The table below lists maximum atomic spin moment and density of states near the Fermi level for 13 point defects in crystals that contain iron, all calculated with PBE in VASP 6.6.1.

| crystal | crystal structure | defect | max. spin moment of an atom (μB) | DOS within 0.4 eV of the Fermi level (states/eV per atom) |
|---|---|---|---|---|
| FeNi4 | I4/m | Fe-on-Ni antisite, cell of 30 atoms | 2.79 | 1.122 |
| MnFeNi2 | P4/mmm | 12.5% Co | 3.31 | 1.079 |
| FePd | R-3m | Mn-doped, cell of 32 atoms | 3.68 | 0.978 |
| Mn3Fe3Ge2 | Amm2 | 8.33% Co | 2.04 | 0.927 |
| FeNi4Ir2Ge | Pmmm | 25% Cu, −0.5% biaxial strain in the (100) plane | 2.88 | 0.841 |
| MnFeNi5Pt | Pmm2 | Au-doped, cell of 32 atoms | 3.51 | 0.783 |
| Fe2Co3 | I4/mmm | Fe-on-Co antisite (14-fold site), cell of 25 atoms | 2.73 | 0.777 |
| Fe2O3 | R-3c | Fe vacancy, cell of 39 atoms | 1.24 | 0.752 |
| FeMoAs2 | Pmn2_1 | 12.5% W | 1.96 | 0.693 |
| FeCuIr4Se8 | F-43m | Fe-on-Ir antisite, cell of 28 atoms | 3.05 | 0.575 |
| Al3FeCo4 | Im-3m | Pt-doped, cell of 32 atoms | 2.69 | 0.551 |
| GeFe2O4 | spinel | Fe-on-Ge antisite, cell of 28 atoms | 3.83 | 0.534 |
| Mg6CdFeO8 | P4/mmm | Fe-on-Mg antisite (site 3 of 3), cell of 32 atoms | 3.61 | 0.184 |

For these crystals, the density of states near the Fermi level does not follow the maximum atomic spin moment in any consistent way. Looking at the maximum atomic spin moment, the Fe-on-Ge antisite in GeFe2O4 sits at the top with 3.83 μB, while the Fe vacancy in Fe2O3 is at the bottom with 1.24 μB.